**The density and mean nearest-neighbour distance of crystals of space group P6_3/mmc**

For 14 crystals of space group P6_3/mmc, we calculated the density and mean nearest-neighbour distance with CHGNet 0.3.0+D3(BJ), using the chgnet package. The results are collected in the table that follows. One column is different in kind: the mean atomic mass is simply worked out from the formula of each crystal.

```
crystal	density (g/cm³)	mean nearest-neighbour distance (Å)	mean atomic mass (u)
InS	4.677	2.541	73.44
K3P	1.804	3.265	37.07
YAuO2	8.028	2.093	79.47
WSe2	9.438	2.541	113.93
TiO2	1.799	1.815	26.62
MoSe2	7.104	2.533	84.63
GaSe	5.178	2.442	74.35
BaCuSb	6.379	2.922	107.55
GeO2	2.759	1.723	34.88
WS2	7.728	2.413	82.65
MoS2	5.065	2.403	53.36
SnO2	2.829	1.929	50.24
SiO2	1.937	1.611	20.03
MgMoN2	6.420	2.126	37.07
```

- The mean atomic mass and the mean nearest-neighbour distance are broadly linked, in that crystals with a higher mean atomic mass mostly show a larger mean nearest-neighbour distance.
- Compare WS2 and K3P: the mean atomic mass is higher for WS2 (82.65 u, against 37.07 u), while the mean nearest-neighbour distance is smaller (2.413 Å, against 3.265 Å).
- Along SiO2 1.611 Å, GeO2 1.723 Å, SnO2 1.929 Å, which differ only in one element taken from successive rows of the same group, the mean nearest-neighbour distance increases throughout.
- The mean nearest-neighbour distance ranges from 1.611 Å for SiO2 up to 3.265 Å for K3P.